### Point defects in crystals that contain tin: distance to the site's neighbours and change in volume per atom

For 18 point defects in crystals that contain tin, the distance to the site's neighbours and change in volume per atom were calculated with GFN1-xTB in tblite 0.8.0 and collected in the table below.

| crystal | crystal structure | defect | mean distance to neighbours (Å) | change in volume (%) |
|---|---|---|---|---|
| Si6Ge5Sn | P3m1 | 16.7% Ga | 2.54 | 3.0 |
| Si5SnC6 | P3m1 | In-doped, cell of 36 atoms | 2.22 | 1.5 |
| Ge5Sn3 | P3m1 | Tl-doped, cell of 32 atoms | 2.73 | 1.4 |
| Ge11Sn | P3m1 | Bi-doped, cell of 48 atoms | 2.71 | 1.2 |
| Si2GeSn | P3m1 | 12.5% Ga | 2.55 | 1.2 |
| SiGe5Sn2 | P3m1 | 20% Ga | 2.56 | 1.0 |
| Si7Sn | P-4m2 | Ga-doped, cell of 32 atoms | 2.54 | 0.8 |
| Si4Sn3 | R3m | 12.5% Al | 2.56 | 0.7 |
| SiSn | Imm2 | 6.67% Ge, −1.2% biaxial strain in the (001) plane | 2.64 | 0.4 |
| SiGe2Sn | P3m1 | 11.1% Sb | 2.63 | -0.2 |
| SiGe3Sn2 | P3m1 | As-doped, cell of 24 atoms | 2.60 | -0.2 |
| GeSn | P3m1 | P-doped, cell of 24 atoms | 2.58 | -0.4 |
| Si2GeSn2 | Imm2 | 25% As | 2.49 | -0.9 |
| Si3Ge10Sn3 | Imm2 | As-doped, cell of 32 atoms | 2.55 | -1.2 |
| Sn | diamond | Ga-doped, cell of 32 atoms | 2.64 | -1.3 |
| Si2Ge3Sn | P3m1 | 8.33% P | 2.47 | -1.4 |
| SiGe4Sn | P3m1 | In-doped, cell of 24 atoms | 2.67 | -1.5 |
| Si3Sn | Pmma | 25% Ga | 2.61 | -1.6 |

Across these crystals, the change in volume per atom and the distance to the site's neighbours varied without any clear relation to each other. Of all entries, Si6Ge5Sn with 16.7% Ga had the largest change in volume per atom, at 3.0 %, and Si3Sn with 25% Ga the smallest, at -1.6 %.